### Calculated ionisation energy, electron affinity and minimum direct gap for films with (11-20) faces

Below you will find 7 films with (11-20) faces with their ionisation energy, electron affinity and minimum direct gap, all of them computed with PBE in VASP 6.6.1. The structures used here come from an earlier relaxation with PBEsol, not with the method used for these values.

| crystal | crystal structure | film | ionisation energy (eV) | electron affinity (eV) | minimum direct gap (eV) |
|---|---|---|---|---|---|
| Si3Ge2Sn(11-20) | P3m1 | 6.0 Å, H-capped | 4.71 | 3.24 | 1.47 |
| Ge3Sn(11-20) | P3m1 | 6.2 Å, H-capped | 4.95 | 3.17 | 1.94 |
| InN(11-20) | wurtzite | 8.8 Å | 5.31 | 4.90 | 0.47 |
| CdHg2S3(11-20) | P3m1 | 4.2 Å | 5.60 | 4.12 | 1.49 |
| Al3AsP2(11-20) | P3m1 | 3.9 Å | 5.88 | 3.76 | 2.27 |
| ZnS(11-20) | wurtzite | 7.6 Å | 6.18 | 3.38 | 2.80 |
| LiNbO3(11-20) | R3c | 10.3 Å | 6.93 | 3.82 | 3.10 |

The ionisation energy ranges from 4.71 eV for Si3Ge2Sn(11-20) to 6.93 eV for LiNbO3(11-20). As a rule, a higher ionisation energy goes with a larger minimum direct gap in this table, with some exceptions. InN(11-20) and Si3Ge2Sn(11-20) go against this. The ionisation energy of InN(11-20) is higher (5.31 eV against 4.71 eV), but its minimum direct gap is smaller than that of Si3Ge2Sn(11-20) (0.47 eV against 1.47 eV).